Calculated density of states near the Fermi level, formation energy and lattice parameter a for crystals of space group P-6m2 that contain tellurium

Here are 10 crystals of space group P-6m2 that contain tellurium. The columns show density of states near the Fermi level, formation energy and lattice parameter a. These are calculated values. The method is r2SCAN+rVV10, and the program is the unnamed code.

```
crystal,DOS within 0.2 eV of the Fermi level (states/eV per atom),formation energy (eV/atom),a (Å)
NbWTe4,0.503,-0.30,3.6123
ZrWTe2S2,0.559,-0.72,3.3278
TaCoTe2Se2,0.653,-0.46,3.5120
PtMoTe4,0.431,-0.16,3.6597
ZrMoTe4,0.210,-0.56,3.7318
CdSnTe2,0.228,-0.15,4.4578
TiTaTe2Se2,0.566,-0.78,3.5676
NbMoTe4,0.525,-0.41,3.6151
TiMoTe4,0.233,-0.50,3.6405
MoSnTe4,0.302,-0.07,3.6408
```

The top value of the lattice parameter a belongs to CdSnTe2: 4.4578 Å. The bottom value belongs to ZrWTe2S2: 3.3278 Å. The lattice parameter a and the density of states near the Fermi level tend to move in opposite directions. A larger lattice parameter a usually comes with a lower density of states near the Fermi level. An exception is PtMoTe4 compared with TiMoTe4. Its lattice parameter a is larger: 3.6597 Å versus 3.6405 Å. Its density of states near the Fermi level is higher: 0.431 states/eV per atom versus 0.233 states/eV per atom. NbWTe4 and TiMoTe4 have nearly the same lattice parameter a: 3.6123 Å and 3.6405 Å. Their density of states near the Fermi level differs clearly: 0.503 states/eV per atom and 0.233 states/eV per atom.